**Crystals that contain phosphorus: density and volume per atom**

The table lists the density and volume per atom of 15 crystals that contain phosphorus, calculated with PET-OMat-S in UPET. The mean atomic mass is not a calculated result. It follows from the formula.

```
crystal	structure	density (g/cm³)	mean atomic mass (u)	volume per atom (Å³)
VP	NiAs type	5.13	40.96	13.267
MgSiP2	Pna2_1	2.23	28.58	21.315
Li5MoAsPN	Pmmm	3.56	27.84	12.989
Ti2PN	R-3m	4.69	35.18	12.448
AlP	NiAs type	2.98	28.98	16.168
Ag3SiP7	P2_1/m	4.49	51.68	19.111
Ni3P	I-4	7.90	51.76	10.885
Al3Ga2In3PN7	Cm	5.20	43.37	13.858
Sr2Au2BiP	Amm2	8.15	134.86	27.479
SrLiAl2InP4	P-42m	2.98	43.03	24.000
AlGa3InP5	R3m	3.83	50.58	21.931
Al2In2SbAsP2	Pmm2	4.27	67.78	26.333
Ti2AlPt2P	R3m	8.61	90.64	17.475
TaNb3P4	Pmm2	7.51	72.95	16.137
Na6Mn2AsPC2O14	Pm	3.00	23.14	12.830
```

As a tendency, the mean atomic mass is higher where the density is higher. The tendency does not hold for Al3Ga2In3PN7 against Al2In2SbAsP2. With a density of 5.20 g/cm³ against 4.27 g/cm³, Al3Ga2In3PN7 still has a mean atomic mass of 43.37 u, which is lower than the 67.78 u of Al2In2SbAsP2. Compare the volumes per atom: 26.333 Å³ for Al2In2SbAsP2, 13.858 Å³ for Al3Ga2In3PN7. The extra room taken by each atom explains why Al2In2SbAsP2 is less dense despite its heavier atoms. Ti2AlPt2P has the highest density in the table, 8.61 g/cm³. MgSiP2 has the lowest density, 2.23 g/cm³.

Calculations of this kind do not show whether all of these crystals can be made, and some exist only on paper.